# Volume per atom and formation energy of crystals of three elements

The table that follows gathers 17 crystals of three elements together with their volume per atom and formation energy. The values are not measured but calculated, with PET-MAD-S 1.6 as implemented in UPET.

```
crystal                volume per atom (Å³)  formation energy (eV/atom)
WMoN2 (P-6m2)                        10.000                      -0.329
TaNbC2 (P2/m)                        11.214                      -0.722
Mg3BeC2 (Pn-3m)                      11.818                       0.253
AlIn5N6 (Cm)                         14.595                      -0.337
Hf3Ta5Si8 (Pm)                       15.649                      -0.625
Al2CuPt (P-3m1)                      16.171                      -0.497
Zr4WSi5 (R-3m)                       18.565                      -0.489
AlInPt (half-Heusler)                19.669                      -0.696
LaCuSi (P6_3/mmc)                    21.477                      -0.689
Al2AsP (F-43m)                       21.703                      -0.668
Mg3SeS2 (P31m)                       23.878                      -1.606
Y2Mg3Cd5 (Amm2)                      24.238                      -0.126
Si4GeSn5 (Imm2)                      27.529                       0.126
Mg2TeS (I-42d)                       27.640                      -1.353
InAgSe2 (R3m)                        28.192                      -0.444
YGaAs2 (P-4m2)                       28.287                      -0.690
CdPbS2 (R3m)                         29.702                      -0.639
```

The largest volume per atom in the table belongs to CdPbS2 and the smallest to WMoN2. For these crystals, volume per atom and formation energy seem to vary independently of one another. With a volume per atom of 27.529 Å³, Si4GeSn5 is very close to Mg2TeS at 27.640 Å³. The formation energy, on the other hand, is 0.126 eV/atom for Si4GeSn5 and -1.353 eV/atom for Mg2TeS.